**Density, mean nearest-neighbour distance, elastic constant C11 and maximum zone-centre phonon frequency without LO shift of crystals of space group Pm-3m**

Below you find the density, mean nearest-neighbour distance, elastic constant C11 and maximum zone-centre phonon frequency without LO shift of 12 crystals of space group Pm-3m. None of these values were measured. They were calculated with PET-OMat-S in UPET 0.3.1.

```
crystal   density (g/cm³)  mean nearest-neighbour distance (Å)  C11 (GPa)  max. phonon at Γ, no LO shift (cm⁻¹)
HgRu3C              12.41                               2.2208      420.9                                 423.9
HfCo3C              10.86                               2.0734      355.7                                 555.9
GaFe3P               6.16                               2.2555      243.4                                 558.3
CoRu3Si8             5.52                               2.3719      194.5                                 346.5
Sc3MoN               4.78                               2.3806      181.4                                 435.2
La4Se3S              6.18                               3.0259      164.0                                 201.2
ZnBi3N               9.67                               2.6802      126.3                                  71.3
Mg3AsH3              2.08                               2.4699      102.5                                 627.0
Li3SbTe4             5.07                               2.9898      100.0                                 265.5
La3MnBr3             5.29                               3.0337       87.6                                 157.6
Na3SbTe4             4.63                               3.1564       80.2                                 169.2
AlSn3N               6.06                               2.5845       55.0                                 106.6
```

A pattern appears when we sort by elastic constant C11. As the elastic constant C11 becomes higher, the mean nearest-neighbour distance mostly becomes smaller. Some crystals may break the pattern. Be careful with this trend. For La4Se3S, the elastic constant C11 is 164.0 GPa and the mean nearest-neighbour distance is 3.0259 Å. For AlSn3N, the elastic constant C11 is 55.0 GPa and the mean nearest-neighbour distance is 2.5845 Å. Here the higher elastic constant C11 comes with a mean nearest-neighbour distance that is larger.